Point defects in crystals that contain tin: calculated gap between filled and empty levels and defect formation energy

Using r2SCAN as implemented in GPAW 26.7.0, we computed the gap between filled and empty levels and defect formation energy of 7 point defects in crystals that contain tin. The table below summarizes these values.

```
crystal     crystal structure                                                defect  gap between filled and empty levels (eV)  defect formation energy (eV)
Ge3Sn                      Cm  Sn vacancy (next to 1 Ge and 3 Sn), cell of 23 atoms                                      0.00                         1.171
Si11Sn                     Cm          Si vacancy (site 10 of 11), cell of 23 atoms                                      0.00                         2.602
SiGe2Sn3N8               Imm2                      N interstitial, cell of 29 atoms                                      0.12                         3.308
SiGe4Sn3                   Cm            Sn vacancy (site 3 of 3), cell of 31 atoms                                      0.00                         1.777
K5SnAs3                P2_1/c                     Sn interstitial, cell of 37 atoms                                      0.44                         1.306
SnO2                 I4_1/amd                      O interstitial, cell of 31 atoms                                      1.81                         4.886
SnSiO4                   Cmmm             O vacancy (4-fold site), cell of 23 atoms                                      2.81                         4.061
```

Of the entries, 3 crystals contain germanium, and their mean gap between filled and empty levels is 0.04 eV, whereas the remaining crystals average 1.27 eV. The defect formation energy and the gap between filled and empty levels largely move together, so a higher defect formation energy mostly comes with a larger gap between filled and empty levels. An exception is the Si vacancy in Si11Sn: its defect formation energy is higher than that of the Sn interstitial in K5SnAs3 (2.602 eV against 1.306 eV), yet its gap between filled and empty levels is smaller (0.00 eV against 0.44 eV).

The defects studied carry no charge, and their energies are for atoms exchanged with the pure elements.